## Calculated shear modulus and Poisson's ratio of crystals that contain cobalt

Each row of the table is one of 13 crystals that contain cobalt. The shear modulus and Poisson's ratio are given for each. The calculations used PET-OMat-S and were run in UPET 0.3.1.

| crystal | shear modulus (GPa) | Poisson's ratio |
|---|---|---|
| CoRuSi (half-Heusler) | 31 | 0.41 |
| MnCr2CoB2 (Cm) | 147 | 0.26 |
| Fe2Co3NiO8 (R-3m) | 82 | 0.29 |
| CoNiB2 (Amm2) | 121 | 0.31 |
| VCoSi (half-Heusler) | 96 | 0.28 |
| CoCuRu2 (P-6m2) | 111 | 0.28 |
| InCo2CuO4 (C2/m) | 65 | 0.31 |
| Co3Ir2 (Immm) | 121 | 0.25 |
| Co2Ni (Cm) | 96 | 0.27 |
| CoCu2Sn (Pmmn) | 36 | 0.37 |
| TiCo4W (F-43m) | 120 | 0.26 |
| CoPtB2 (P2_1/m) | 60 | 0.39 |
| LaMg2Co9 (R-3m) | 40 | 0.34 |

For CoRuSi the Poisson's ratio is 0.41. No crystal in the table goes above that. For Co3Ir2 it is 0.25, and none goes below. A rough rule holds in this set. A higher Poisson's ratio tends to come with a lower shear modulus. Treat it as a tendency only. The trend does not hold for every pair. Compare CoNiB2 with Co2Ni. The Poisson's ratio of CoNiB2 is 0.31, that of Co2Ni is 0.27. But the shear modulus of CoNiB2 is higher, at 121 GPa against 96 GPa. Calculations of this kind do not tell us whether all of these crystals can be made. Some exist only on paper.